For 10 crystals that contain lead, the effective hole mass and effective electron mass were calculated with GLLB-SC using GPAW, and the results are collected in the table below. The geometries come from an earlier relaxation with r2SCAN. Unlike the other columns, the mean atomic mass was not calculated. It is fixed by the formula of each crystal.

| crystal | structure | mean atomic mass (u) | hole mass (mₑ) | electron mass (mₑ) |
|---|---|---|---|---|
| CsPbBr3 | cubic perovskite | 115.96 | 0.20 | 0.252 |
| RbPbBr3 | cubic perovskite | 106.48 | 0.19 | 0.248 |
| KPbBr3 | cubic perovskite | 97.20 | 0.19 | 0.245 |
| Zn2Pb2SeS3 | P3m1 | 90.04 | 0.75 | 0.790 |
| PbClF | P4/nmm | 87.22 | 1.09 | 0.491 |
| Zn2CdHg2PbS6 | P1 | 86.99 | 0.65 | 0.471 |
| HfPbO3 | cubic perovskite | 86.74 | 0.60 | 0.336 |
| MgSnPbS3 | P3m1 | 74.40 | 0.27 | 0.328 |
| MgPbS2 | P3m1 | 73.91 | 0.72 | 0.590 |
| BaSn2PbO6 | Amm2 | 67.79 | 1.49 | 0.309 |

The effective electron mass ranges from 0.245 mₑ for KPbBr3 to 0.790 mₑ for Zn2Pb2SeS3. There is a general tendency for the effective electron mass to rise with the effective hole mass: a larger effective hole mass mostly goes with a larger effective electron mass.

The trend does not hold everywhere. Compare BaSn2PbO6 and Zn2CdHg2PbS6, with an effective hole mass of 1.49 mₑ and 0.65 mₑ respectively. Although BaSn2PbO6 has the larger effective hole mass, its effective electron mass of 0.309 mₑ is smaller than the 0.471 mₑ found for Zn2CdHg2PbS6. For the 4 crystals that contain sulfur, the mean effective electron mass comes to 0.545 mₑ. For all other crystals it is 0.314 mₑ. Some of the crystals considered here are hypothetical, and calculations of this sort do not reveal which of them could be made.